## Crystals of three elements: minimum direct gaps

We calculated the minimum direct gaps of 8 crystals of three elements. The method was mBJ, and the program was VASP 6.6.1. Structural relaxation was done separately, using HSE06+D3. The mean atomic mass is derived from the formula of each crystal. It is not an output of the calculations.

| crystal | structure | minimum direct gap (eV) | mean atomic mass (u) |
|---|---|---|---|
| Bi2TeSe2 | R-3m | 1.2 | 140.7 |
| GaHgCl4 | P-1 | 3.8 | 68.7 |
| Zr2PtS6 | P-31m | 1.9 | 63.3 |
| HgH6C2 | P2_1/c | 5.6 | 25.6 |
| H3SeC4 | P2_1/c | 2.8 | 16.3 |
| CdH6C2 | P2_1/c | 5.2 | 15.8 |
| ZnH6C2 | P2_1/c | 6.1 | 10.6 |
| MgH6C2 | P2_1/c | 5.4 | 6.0 |

Of all crystals listed, ZnH6C2 has the largest minimum direct gap (6.1 eV). Bi2TeSe2 has the smallest minimum direct gap (1.2 eV). The minimum direct gap generally decreases with increasing mean atomic mass. This holds for most, though not necessarily all, of the crystals.

Compare HgH6C2 with CdH6C2. The mean atomic mass is 25.6 u for HgH6C2 and 15.8 u for CdH6C2. The minimum direct gap, however, is 5.6 eV for HgH6C2 and 5.2 eV for CdH6C2, so that of HgH6C2 is larger. Consider ZnH6C2 6.1 eV, CdH6C2 5.2 eV, HgH6C2 5.6 eV. Here one element is replaced by the next one down its group, but the minimum direct gap does not follow a single trend. Splitting the table helps here. The 5 crystals that contain carbon average 5.0 eV in minimum direct gap, and the rest average 2.3 eV.